# Computed volume per atom and longitudinal speed of sound across a set of crystals that contain niobium

The table below lists the volume per atom and longitudinal speed of sound of 19 crystals that contain niobium, all calculated with PET-OMAD-S in UPET 0.3.1.

| crystal | structure | volume per atom (Å³) | longitudinal speed of sound (km/s) |
|---|---|---|---|
| NbVC2 | Fd-3m | 9.9 | 8.36 |
| Ti2NbCN2 | P3m1 | 9.9 | 8.66 |
| TiNb2N3 | Cmcm | 10.1 | 8.03 |
| Hf3Ti2NbN6 | C2/m | 10.6 | 6.68 |
| TaNbN2 | Pc | 10.7 | 6.94 |
| Hf3Ta2Nb2N7 | R3m | 10.8 | 5.99 |
| Ta2NbCN2 | P-6m2 | 10.9 | 6.46 |
| Hf3Nb2N5 | C2/m | 11.1 | 6.07 |
| NbV5C3 | P31m | 11.1 | 7.15 |
| HfTa2NbC4 | P2/m | 11.2 | 6.25 |
| HfNbCN | P4/mmm | 11.3 | 6.55 |
| NbSi | Cmcm | 15.1 | 6.49 |
| NbMo3 | Fm-3m | 15.8 | 5.85 |
| Nb3AsP2 | Cm | 16.1 | 6.35 |
| Nb3WMo3 | R3m | 16.7 | 4.86 |
| Nb6AuPt | Pm-3 | 17.1 | 4.91 |
| Nb3Ag | Fm-3m | 17.3 | 4.81 |
| Nb6SnSb | Pm-3 | 18.1 | 5.23 |
| TaNb3Ru4Sb4 | P-43m | 19.1 | 5.09 |

In most cases, a higher longitudinal speed of sound goes together with a smaller volume per atom. An exception is HfNbCN: its longitudinal speed of sound (6.55 km/s) is higher than that of Hf3Ta2Nb2N7 (5.99 km/s), yet its volume per atom, 11.3 Å³, is larger than that of Hf3Ta2Nb2N7 (10.8 Å³). The lowest longitudinal speed of sound is found for Nb3Ag (4.81 km/s), the highest longitudinal speed of sound for Ti2NbCN2 (8.66 km/s).